Values of distance to the site's neighbours, change in volume per atom and substitution energy across antimony-doped crystals

What follows are 16 antimony-doped crystals with their distance to the site's neighbours, change in volume per atom and substitution energy. Every value comes from our own rev-vdW-DF2 calculations in CP2K 2026.2.

```
crystal    crystal structure                      defect  mean distance to neighbours (Å)  change in volume (%)  substitution energy (eV)
Ba2ZrSnO6             P4/mmm  Sb-doped, cell of 40 atoms                            2.112                 1.172                      1.51
HfSn3O8                 C222  Sb-doped, cell of 48 atoms                            2.121                 0.947                      1.79
Si7Ge3                   R3m  Sb-doped, cell of 30 atoms                            2.621                 1.512                      1.14
Pt3Se4S2                P3m1  Sb-doped, cell of 36 atoms                            2.686                 0.676                      0.52
CdGeAs2                I-42d  Sb-doped, cell of 40 atoms                            2.705                 1.923                      0.94
PtTeS                  P-3m1  Sb-doped, cell of 24 atoms                            2.707                -0.207                      0.07
Co4SiGe3                  R3  Sb-doped, cell of 32 atoms                            2.758                 3.249                      2.17
HgCdTe2                P-4m2  Sb-doped, cell of 32 atoms                            2.791                -0.310                      1.08
TaSe2               P6_3/mmc  Sb-doped, cell of 24 atoms                            2.800                 3.422                      3.53
TaMoSe2S2               P3m1  Sb-doped, cell of 24 atoms                            2.812                 1.408                      1.96
TaSnSe4                P-3m1  Sb-doped, cell of 24 atoms                            2.816                 3.936                      1.29
TaWSe2S2               P-6m2  Sb-doped, cell of 24 atoms                            2.829                 1.356                      2.17
SrAl2InAs               P3m1  Sb-doped, cell of 30 atoms                            2.892                 1.607                      0.43
Hf2Se3S                   Pm  Sb-doped, cell of 24 atoms                            2.909                 0.266                      2.72
GePb             zinc blende  Sb-doped, cell of 32 atoms                            2.989                 1.831                     -0.13
Sn3Se4S2                  Cm  Sb-doped, cell of 27 atoms                            2.996                 0.032                      1.26
```

Of all the entries, Sb-doped TaSe2 has the highest substitution energy, at 3.53 eV, and Sb-doped GePb has the lowest, at -0.13 eV. As far as this table goes, the substitution energy and the change in volume per atom are not related in any obvious way. If we take only the 4 crystals that contain tantalum, the substitution energy averages 2.24 eV. Over the remaining crystals it averages 1.12 eV.

The defect energies refer to neutral defects, with atoms exchanged with the pure elements.